Defect formation energy, outward shift of the neighbours and maximum shift of a host atom across chlorine vacancies

We calculated the defect formation energy, outward shift of the neighbours and maximum shift of a host atom of 7 chlorine vacancies with rev-vdW-DF2, using VASP, and collected the results in the table below.

\begin{tabular}{lrrrrr}
\hline
crystal & crystal structure & defect & defect formation energy (eV) & mean outward shift of neighbours (Å) & max. shift of a host atom (Å) \\
\hline
ReNCl4 & I4 & Cl vacancy, cell of 23 atoms & 1.6 & 0.323 & 0.3 \\
ScAlCl6 & R3 & Cl vacancy (site 2 of 2), cell of 31 atoms & 4.1 & 0.323 & 0.4 \\
CrCl3 & P3\_212 & Cl vacancy (site 2 of 3), cell of 23 atoms & 2.7 & 0.083 & 0.2 \\
ZrCl3 & P6\_3/mcm & Cl vacancy, cell of 23 atoms & 4.3 & 0.056 & 0.1 \\
NiSnCl2O2 & Pmm2 & Cl vacancy (next to 2 Ni), cell of 23 atoms & 2.1 & 0.003 & 0.2 \\
BiClO & P4/nmm & Cl vacancy, cell of 23 atoms & 3.5 & -0.013 & 0.1 \\
Zn3CdCl8 & R-3m & Cl vacancy (next to 1 Cd and 2 Zn), cell of 23 atoms & 3.2 & -0.126 & 1.2 \\
\hline
\end{tabular}

In this set, the outward shift of the neighbours and the maximum shift of a host atom seem to vary independently of each other.

We consider neutral defects only. Atoms removed or added are exchanged with the pure elements.